Results for potassium-doped crystals: gap between filled and empty levels, substitution energy and change in volume per atom

Using VASP 6.6.1 at the r2SCAN level, the gap between filled and empty levels, substitution energy and change in volume per atom were computed for 12 potassium-doped crystals, and the table below reports them.

```
crystal	crystal structure	defect	gap between filled and empty levels (eV)	substitution energy (eV)	change in volume (%)
AgAuF4	I4/mcm	K-doped, cell of 24 atoms	1.20	-3.965	3.363
NaAlI4	Pnma	K-doped, cell of 24 atoms	4.10	-0.559	3.446
Na5BrCl4	R-3m	K-doped, cell of 30 atoms	5.03	-0.031	2.789
CsCl	rock salt	K-doped, cell of 32 atoms	5.45	0.182	-1.663
Rb2SnBr6	Fm-3m	K-doped, cell of 36 atoms	1.67	0.220	-0.406
Rb2TeBr6	Fm-3m	K-doped, cell of 36 atoms	2.14	0.233	-0.361
Cs2NaLaCl6	Fm-3m	K-doped, cell of 40 atoms	5.31	0.237	3.680
BaAgBi	P6_3/mmc	K-doped, cell of 24 atoms	0.00	1.614	0.124
SrB6	Pm-3m	K-doped, cell of 56 atoms	0.00	2.632	0.154
BaCu2O2	I4_1/amd	K-doped, cell of 30 atoms	0.00	2.791	0.117
BaSrZrGeO6	F-43m	K-doped, cell of 40 atoms	0.00	4.560	-0.524
Ba2CaWO6	I4/m	K-doped, cell of 30 atoms	0.00	4.704	0.225
```

A similar substitution energy, 0.233 eV for K-doped Rb2TeBr6 and 0.237 eV for K-doped Cs2NaLaCl6, does not lead to a similar gap between filled and empty levels here: the values are 2.14 eV and 5.31 eV. The two properties tend to move in opposite directions: where the substitution energy is higher, the gap between filled and empty levels is usually smaller. Not every pair fits the tendency. The substitution energy of K-doped Cs2NaLaCl6 (0.237 eV) is higher than that of K-doped AgAuF4 (-3.965 eV), but the gap between filled and empty levels of K-doped Cs2NaLaCl6, 5.31 eV, is larger than the 1.20 eV found for K-doped AgAuF4. For the 3 entries that contain chlorine, the gap between filled and empty levels averages 5.26 eV, compared with 1.01 eV for all other entries. All defects are treated as neutral, with energies given for atoms exchanged with the pure elements.